Table: maximum atomic spin moment, degree of spin polarisation near the Fermi level, density of states near the Fermi level and formation energy of crystals that contain chromium

Here are maximum atomic spin moment, degree of spin polarisation near the Fermi level, density of states near the Fermi level and formation energy for 15 crystals that contain chromium. None of these are measured. They were calculated with PBE in VASP 6.6.1.

```
crystal            max. spin moment of an atom (μB)  degree of spin polarisation (%)  DOS within 0.2 eV of the Fermi level (states/eV per atom)  formation energy (eV/atom)
Cr6CoCu (P-6m2)                                 0.6                               14                                                      1.516                       0.293
CrAlNi6 (P4/mmm)                                1.7                               60                                                      1.140                      -0.228
Cr3Co3Bi2 (P-6m2)                               0.9                               24                                                      1.062                       0.477
Cr2GeC (P6_3/mmc)                               0.2                                9                                                      0.970                      -0.112
Cr3Fe3Bi2 (P-6m2)                               2.4                               16                                                      0.942                       0.462
CrSe (wurtzite)                                 3.7                              100                                                      0.720                      -0.161
CrWSb2 (P-6m2)                                  2.8                                7                                                      0.646                       0.508
CrSbN (P4/nmm)                                  0.2                               34                                                      0.562                       0.503
Cr2FeSe2S2 (C2/m)                               3.0                               82                                                      0.557                      -0.498
CrMo3N4 (P2/m)                                  0.2                                2                                                      0.546                      -0.419
Cr2AuRuO4 (C2/m)                                2.8                               64                                                      0.507                      -1.146
CrS2 (I-42d)                                    2.1                               97                                                      0.429                      -0.353
Cr3S4 (C2/m)                                    3.1                               12                                                      0.385                      -0.658
Li2CrCoP2 (P-4m2)                               1.7                               21                                                      0.325                      -0.637
Nb4CrN5 (P-6m2)                                 0.7                               49                                                      0.300                      -0.883
```

The highest density of states near the Fermi level in the table belongs to Cr6CoCu. The lowest belongs to Nb4CrN5. There is a tendency here. A higher density of states near the Fermi level mostly means a higher formation energy. Compare CrAlNi6 with CrSbN. CrAlNi6 has the higher density of states near the Fermi level: 1.140 states/eV per atom against 0.562 states/eV per atom. Its formation energy is lower, though: -0.228 eV/atom against 0.503 eV/atom. The density of states near the Fermi level of CrSbN is 0.562 states/eV per atom. For Cr2FeSe2S2, it is 0.557 states/eV per atom, nearly the same. But the formation energy values are 0.503 eV/atom and -0.498 eV/atom.